# Density of states near the Fermi level and work function of films with (010) faces that contain silicon

Below are the density of states near the Fermi level and work function of 11 films with (010) faces that contain silicon. The values come from PBEsol calculations done in CP2K 2026.2, not from measurement.

| crystal | crystal structure | film | DOS within 0.2 eV of the Fermi level (states/eV per atom) | work function (eV) |
|---|---|---|---|---|
| HfTiSi2(010) | Pmc2_1 | 5.1 Å | 1.0 | 4.293 |
| Ti2SiGe(010) | P-6m2 | 5.2 Å | 0.9 | 3.655 |
| ScVSiGe(010) | Pmc2_1 | 15.2 Å | 0.8 | 4.387 |
| TiNbSi2(010) | – | 8 Å, Nb at the surface | 0.8 | 4.086 |
| TiPdSi2(010) | P2_1/m | 3.5 Å | 0.8 | 4.546 |
| Ti5Al12Co5Si8(010) | – | 10 Å, Si at the surface | 0.6 | 4.557 |
| ZrHfSi2(010) | Pmc2_1 | 15.7 Å | 0.6 | 4.010 |
| NiPtSiGe(010) | Pmc2_1 | 17.6 Å | 0.4 | 4.846 |
| NiPdSi2(010) | Pmc2_1 | 17.5 Å | 0.4 | 4.361 |
| PdPtSi2(010) | P2_1/m | 7.1 Å | 0.4 | 4.918 |
| SiGeC(010) | Imm2 | 6.9 Å | 0.2 | 4.859 |

In most cases, the crystal with the higher density of states near the Fermi level has the smaller work function. An example that does not fit is ScVSiGe(010), whose density of states near the Fermi level (0.8 states/eV per atom) is higher than that of ZrHfSi2(010) (0.6 states/eV per atom), although its work function (4.387 eV) is larger than that of ZrHfSi2(010) (4.010 eV). A further exception is Ti5Al12Co5Si8(010) compared with NiPdSi2(010). The density of states near the Fermi level of Ti5Al12Co5Si8(010) is higher (0.6 states/eV per atom versus 0.4 states/eV per atom), while its work function is larger (4.557 eV versus 4.361 eV). The work function ranges from 3.655 eV for Ti2SiGe(010) to 4.918 eV for PdPtSi2(010).